# Calculated effective hole mass and band gap for crystals that contain sulfur

This table covers 9 crystals that contain sulfur. It gives their effective hole mass and band gap, calculated with PBE+D3(BJ). The program was GPAW 26.7.0.

\begin{tabular}{lrr}
\hline
crystal & hole mass (mₑ) & band gap (eV) \\
\hline
Ge3SnS8 (I-42m) & 1.6 & 0.94 \\
MnReS4 (P-1) & 1.3 & 0.66 \\
W2TeS3 (Pmc2\_1) & 0.8 & 0.74 \\
WMoS4 (Pmmn) & 0.7 & 0.79 \\
Sn2Se3S (P2/m) & 0.7 & 0.54 \\
GeSn3Se3S5 (Pm) & 0.6 & 0.46 \\
ZnSnS3 (P3m1) & 0.4 & 0.33 \\
In2SeS (P-1) & 0.3 & 0.71 \\
Ga3In9TeSe9S2 (P31m) & 0.1 & 0.37 \\
\hline
\end{tabular}

Ge3SnS8 has the largest effective hole mass in the table, 1.6 mₑ. Ga3In9TeSe9S2 has the smallest effective hole mass, 0.1 mₑ. In most cases a larger effective hole mass goes with a larger band gap. This is a tendency, not a law.

Compare MnReS4 and WMoS4. The effective hole mass of MnReS4 is larger: 1.3 mₑ against 0.7 mₑ. But its band gap is smaller: 0.66 eV against 0.79 eV. Crystals that contain selenium: 4 entries, mean effective hole mass 0.4 mₑ. All others: mean effective hole mass 1.0 mₑ.